### Crystals of three elements: calculated band gap and effective electron mass

I calculated band gap and effective electron mass for 13 crystals of three elements with LDA+U, using SIESTA 5.4.2. The results are collected in the table below. I took the crystal structures from a previous relaxation with r2SCAN. The mean atomic mass is given by the formula and was not part of the calculations.

| crystal | band gap (eV) | mean atomic mass (u) | electron mass (mₑ) |
|---|---|---|---|
| InCu7O4 (C2/m) | 0.61 | 52 | 0.245 |
| SnPbO3 (cubic perovskite) | 0.93 | 75 | 0.222 |
| Ge3SnO8 (C2/m) | 1.02 | 39 | 0.199 |
| SiGe3O8 (C2/m) | 2.12 | 31 | 0.298 |
| PbZrO3 (cubic perovskite) | 2.24 | 69 | 0.268 |
| MgZrO3 (P4mm) | 2.33 | 33 | 0.439 |
| HfPbO3 (cubic perovskite) | 2.36 | 87 | 0.266 |
| MgTiO3 (P4mm) | 3.20 | 24 | 0.538 |
| SnSiO4 (I-4) | 3.37 | 35 | 0.858 |
| BaZrO3 (I4/m) | 3.39 | 55 | 2.598 |
| MnCO3 (R-3c) | 3.49 | 23 | 1.259 |
| MgZr2O5 (Cmcm) | 4.21 | 36 | 1.451 |
| SiGeO4 (I-4) | 4.91 | 27 | 1.138 |

In most cases I see a larger effective electron mass go along with a larger band gap. This does not hold for SiGeO4 and BaZrO3. Although SiGeO4 has the larger band gap (4.91 eV against 3.39 eV), its effective electron mass of 1.138 mₑ is smaller than that of BaZrO3, 2.598 mₑ. I separated the 3 crystals that contain lead from the rest. Their mean effective electron mass is 0.252 mₑ, that of the rest 0.902 mₑ.